### A look at surface energy and mean nearest-neighbour distance across films with (010) faces

Here are 11 films with (010) faces, and for each one we've got the surface energy and mean nearest-neighbour distance, computed with MACE-MPA-0 using MACE 0.3.16.

| crystal | crystal structure | film | surface energy (J/m²) | mean nearest-neighbour distance (Å) |
|---|---|---|---|---|
| Al2GaSb3(010) | Cm | 13.0 Å | 0.5 | 2.67 |
| ZrNi(010) | Cmcm | 14.8 Å | 1.4 | 2.65 |
| TiSi(010) | Cmmm | 18.8 Å | 1.2 | 2.61 |
| Al3NiRu2(010) | Cmmm | 6.2 Å | 2.1 | 2.54 |
| AlGaInAs3(010) | Imm2 | 8.3 Å | 0.5 | 2.50 |
| Ga2In2BiP3(010) | Cm | 10.2 Å | 0.4 | 2.48 |
| CoNi2Pd(010) | C2/m | 7.8 Å | 2.0 | 2.43 |
| CuSe2(010) | Pnnm | 9.3 Å | 0.1 | 2.41 |
| Ni2SiGe(010) | P2_1/m | 6.8 Å | 1.6 | 2.29 |
| LiCoF4(010) | P2_1/c | 4.8 Å | 0.3 | 1.87 |
| AlBN2(010) | Pmc2_1 | 15.0 Å | 2.3 | 1.65 |

Of all the crystals listed, AlBN2(010) comes out with the highest surface energy, 2.3 J/m², while CuSe2(010) has the lowest, 0.1 J/m². Between mean nearest-neighbour distance and surface energy there's no clear relation in this table. The 4 crystals that contain nickel have a mean surface energy of 1.8 J/m², the rest 0.8 J/m².